The substitution energy and maximum gap near the Fermi level in this table belong to 9 germanium-doped crystals and result from calculations with PBEsol in the unnamed plane-wave code.

```
crystal	crystal structure	defect	substitution energy (eV)	max. gap near the Fermi level (eV)
InGaZnO4	R3m	Ge-doped, cell of 28 atoms	1.5	0.98
BAs	–	Ge-doped, sheet, cell of 32 atoms	1.1	0.55
Y2O3	C2/m	Ge-doped, cell of 45 atoms	9.8	1.87
CuPN2	I-42d	Ge-doped, cell of 32 atoms	4.3	0.53
Nb2O5	C2/c	Ge-doped, cell of 28 atoms	6.1	1.84
ZnS	zinc blende	Ge-doped, cell of 32 atoms	2.2	1.27
Mg2InAgTe4	I-42m	Ge-doped, cell of 32 atoms	1.2	0.40
Sr3SiO	Pnma	Ge-doped, cell of 40 atoms	-0.5	0.28
Al4SbP3	Cm	Ge-doped, cell of 32 atoms	1.8	0.46
```

You can see a tendency for the maximum gap near the Fermi level to be larger where the substitution energy is higher. Compare Ge-doped CuPN2 and Ge-doped InGaZnO4: the substitution energy is 4.3 eV for Ge-doped CuPN2 and 1.5 eV for Ge-doped InGaZnO4, while the maximum gap near the Fermi level is 0.53 eV and 0.98 eV. So Ge-doped CuPN2 has the higher substitution energy but a smaller maximum gap near the Fermi level. Averaged over the 4 crystals that contain oxygen, the maximum gap near the Fermi level comes to 1.24 eV. The other crystals give a mean of 0.64 eV.